This entry collects calculated values of the Fermi velocity, maximum zone-centre phonon frequency without LO shift and minimum optical phonon frequency for 7 crystals of the Cu3Au type. All calculations were carried out in SIESTA 5.4.2 at the PBE level.

```json
[
  {"crystal": "VAg3", "mean Fermi velocity (×10⁵ m/s)": 3.41, "max. phonon at Γ, no LO shift (cm⁻¹)": 186.20, "min. optical phonon at Γ (cm⁻¹)": 109},
  {"crystal": "TaCo3", "mean Fermi velocity (×10⁵ m/s)": 2.46, "max. phonon at Γ, no LO shift (cm⁻¹)": 253.58, "min. optical phonon at Γ (cm⁻¹)": 163},
  {"crystal": "TiPd3", "mean Fermi velocity (×10⁵ m/s)": 2.38, "max. phonon at Γ, no LO shift (cm⁻¹)": 203.25, "min. optical phonon at Γ (cm⁻¹)": 132},
  {"crystal": "Cu3Pt", "mean Fermi velocity (×10⁵ m/s)": 5.54, "max. phonon at Γ, no LO shift (cm⁻¹)": 224.13, "min. optical phonon at Γ (cm⁻¹)": 130},
  {"crystal": "Nb3Si", "mean Fermi velocity (×10⁵ m/s)": 2.99, "max. phonon at Γ, no LO shift (cm⁻¹)": 267.61, "min. optical phonon at Γ (cm⁻¹)": 194},
  {"crystal": "Ir3W", "mean Fermi velocity (×10⁵ m/s)": 4.58, "max. phonon at Γ, no LO shift (cm⁻¹)": 162.82, "min. optical phonon at Γ (cm⁻¹)": 103},
  {"crystal": "LaIn3", "mean Fermi velocity (×10⁵ m/s)": 5.99, "max. phonon at Γ, no LO shift (cm⁻¹)": 138.02, "min. optical phonon at Γ (cm⁻¹)": 66}
]
```

At the upper end of the maximum zone-centre phonon frequency without LO shift values stands Nb3Si, with 267.61 cm⁻¹. At the lower end stands LaIn3, with 138.02 cm⁻¹. For most pairs of crystals in the table, the one with the higher minimum optical phonon frequency also has the higher maximum zone-centre phonon frequency without LO shift. One departure from this pattern concerns TiPd3 and Cu3Pt. The minimum optical phonon frequency of TiPd3 is higher (132 cm⁻¹ against 130 cm⁻¹), while its maximum zone-centre phonon frequency without LO shift is lower (203.25 cm⁻¹ against 224.13 cm⁻¹).